Effective electron mass and minimum direct gap of sheets that contain bismuth

Using GPAW 26.7.0, the effective electron mass and minimum direct gap were calculated at the GLLB-SC level for 8 sheets that contain bismuth, and the values are summarised in the following table. The structures were not relaxed in this step but had already been optimised with PBEsol.

| crystal | electron mass (mₑ) | minimum direct gap (eV) |
|---|---|---|
| LiBiBr4 | 0.432 | 4.6 |
| BiSb3S6 | 0.192 | 1.7 |
| Bi2Sb2Te2SeS3 | 0.187 | 1.6 |
| GeSnBi4Te8 | 0.118 | 1.5 |
| GeSnBi4S8 | 0.184 | 1.5 |
| BiSb3Te6 | 0.114 | 1.5 |
| BiSb3Se6 | 0.140 | 1.5 |
| GeSnBi4Se8 | 0.141 | 1.4 |

Crystals with a larger effective electron mass generally have a larger minimum direct gap as well. This tendency is not without exceptions. GeSnBi4Se8 has a larger effective electron mass than BiSb3Te6 (0.141 mₑ against 0.114 mₑ), yet its minimum direct gap is smaller (1.4 eV against 1.5 eV). The largest effective electron mass in the table is that of LiBiBr4 (0.432 mₑ), and the smallest is that of BiSb3Te6 (0.114 mₑ).